Below are 12 crystals that contain antimony with their formation energies, calculated with PBE using VASP 6.6.1. Mean atomic masses were taken from the formulas rather than calculated.

```
crystal       structure  mean atomic mass (u)  formation energy (eV/atom)
SrLiSbS3         P2_1/c                    52                      -1.179
AlGaIn2Sb3As         Pm                    96                      -0.160
ReMo3Sb2S4           Pm                    85                      -0.443
Al2GaSb2N          Imm2                    64                      -0.178
In3Sb2As         C222_1                   110                      -0.153
Sn5Sb                Cm                   119                       0.035
AlIn2Sb2P            Cm                    89                      -0.164
NiSbP             P2_13                    70                      -0.237
AlGa2InSb4         Pmm2                    96                      -0.140
Y2Pt2BiSb           R3m                   150                      -1.127
DyCrSb3            Pbcm                   116                      -0.418
ScMn2Sb2          P-3m1                    80                      -0.139
```

There is no obvious link between the mean atomic mass and the formation energy here. The formation energy is highest for Sn5Sb (0.035 eV/atom) and lowest for SrLiSbS3 (-1.179 eV/atom).